# Values of change in volume per atom and distance to the site's neighbours across point defects in crystals that contain tin

This table holds the change in volume per atom and distance to the site's neighbours for 8 point defects in crystals that contain tin. None of it is measured: the numbers were computed with PET-OMAD-S, using UPET.

```
crystal     crystal structure                                          defect  change in volume (%)  mean distance to neighbours (Å)
SnPb3Te3Se             P4/mmm                      Bi-doped, cell of 32 atoms                  0.87                             3.18
Ge2SnTe2Se               P3m1                      Sb-doped, cell of 24 atoms                  0.15                             2.94
Si5Sn7                   P3m1                                        14.3% Al                 −3.68                             2.66
Si9Sn5                    R3m                      In-doped, cell of 42 atoms                 −0.08                             2.59
Sn                     I4/mmm                                        6.25% Pb                  1.05                             3.35
Cd2SnSeS2                I4mm                      Ga-doped, cell of 30 atoms                 −1.74                             2.57
GeSn              zinc blende                                          25% Al                 −4.73                             2.50
CuAg5Sn2                   Pm  5% Au, +0.8% biaxial strain in the (001) plane                  0.03                             2.92
```

The change in volume per atom and the distance to the site's neighbours mostly rise together here, with a few crystals out of step. For In-doped Si9Sn5 and Si5Sn7 with 14.3% Al the rule breaks down. The change in volume per atom is −0.08 % for In-doped Si9Sn5 and −3.68 % for Si5Sn7 with 14.3% Al, while the distance to the site's neighbours is 2.59 Å for In-doped Si9Sn5 and 2.66 Å for Si5Sn7 with 14.3% Al, so the distance to the site's neighbours of In-doped Si9Sn5 is smaller. Of all the entries, Sn with 6.25% Pb has the largest change in volume per atom, at 1.05 %, and GeSn with 25% Al has the smallest, at −4.73 %.